## Calculated density of states near the Fermi level and substitution energy: tantalum-doped crystals

The table lists density of states near the Fermi level and substitution energy for 8 tantalum-doped crystals, calculated with PBEsol in SIESTA 5.4.2.

| crystal | crystal structure | defect | DOS within 0.4 eV of the Fermi level (states/eV per atom) | substitution energy (eV) |
|---|---|---|---|---|
| WN | wurtzite | Ta-doped, cell of 36 atoms | 0.646 | -1.10 |
| WMo2 | I4/mmm | Ta-doped, cell of 27 atoms | 0.565 | -0.45 |
| HfTiN2 | P4/mmm | Ta-doped, cell of 32 atoms | 0.378 | 1.40 |
| Nb2WCN2 | Amm2 | Ta-doped, cell of 30 atoms | 0.172 | -0.05 |
| Ti2Nb2CN3 | I4/mmm | Ta-doped, cell of 32 atoms | 0.426 | -0.14 |
| HfFe2 | cubic Laves | Ta-doped, cell of 24 atoms | 0.848 | 0.47 |
| ZrTi5 | P-6m2 | Ta-doped, cell of 24 atoms | 1.218 | 0.27 |
| ScCuSi | P-62m | Ta-doped, cell of 27 atoms | 0.300 | 1.24 |

Of the crystals listed, Ta-doped ZrTi5 has the highest density of states near the Fermi level and Ta-doped Nb2WCN2 the lowest. The data show no clear dependence of density of states near the Fermi level on substitution energy. Crystals that contain nitrogen (4 of them) average 0.405 states/eV per atom in density of states near the Fermi level. The remaining crystals average 0.733 states/eV per atom.

Neutral defects only. The reference for exchanged atoms is the pure elements.